Runs with PET-OMAD-S in UPET give the bulk modulus, transverse speed of sound and lattice parameter a of 11 crystals of the Cu3Au type shown below.

| crystal | bulk modulus (GPa) | transverse speed of sound (km/s) | a (Å) |
|---|---|---|---|
| NbRh3 | 249.1 | 3.520 | 3.844 |
| LuAl3 | 63.9 | 3.034 | 4.155 |
| Pt3Ir | 295.3 | 2.135 | 3.894 |
| NaZn3 | 32.8 | 2.059 | 4.062 |
| Pt3Ge | 235.6 | 1.843 | 3.911 |
| InPt3 | 202.9 | 1.829 | 3.991 |
| CdPt3 | 195.8 | 1.762 | 3.977 |
| CaLa3 | 22.5 | 1.242 | 5.229 |
| LaHg3 | 48.0 | 1.092 | 4.675 |
| SnPb3 | 43.0 | 0.927 | 4.883 |
| AlPb3 | 43.3 | 0.923 | 4.797 |

A higher bulk modulus mostly comes with a smaller lattice parameter a. Not every pair follows the rule. The bulk modulus of LaHg3 is higher than that of NaZn3, 48.0 GPa against 32.8 GPa, yet its lattice parameter a, 4.675 Å, is larger than that of NaZn3, 4.062 Å. The lattice parameter a ranges from 3.844 Å for NbRh3 to 5.229 Å for CaLa3.